Listed below are the mean nearest-neighbour distance and minimum direct gap of 9 crystals of two elements. The values were calculated with VASP 6.6.1 at the MS0 level. The mean atomic mass is not a calculated result but follows directly from the chemical formula.

```
crystal	structure	mean atomic mass (u)	mean nearest-neighbour distance (Å)	minimum direct gap (eV)
CdTe	P3_121	120	2.8509	0.4
CrSi2	P6_222	36	2.4483	1.1
WO3	ReO3 type	58	1.9044	1.9
SiO2	P2_1	20	1.6048	6.2
TiO2	I4_1/amd	27	1.9445	3.0
SiO2	rutile	20	1.7617	6.4
CdTe	zinc blende	120	2.8282	1.0
MoSi2	P6_222	51	2.5523	0.7
SnS2	I-42d	61	2.4128	2.5
```

As a general tendency, crystals whose minimum direct gap is larger have a smaller mean nearest-neighbour distance. This tendency is not followed by TiO2 and WO3. Although the minimum direct gap of TiO2 is larger (3.0 eV against 1.9 eV), its mean nearest-neighbour distance of 1.9445 Å is larger than the 1.9044 Å of WO3. The largest minimum direct gap is found for SiO2 (rutile) (6.4 eV), the smallest for CdTe (P3_121) (0.4 eV).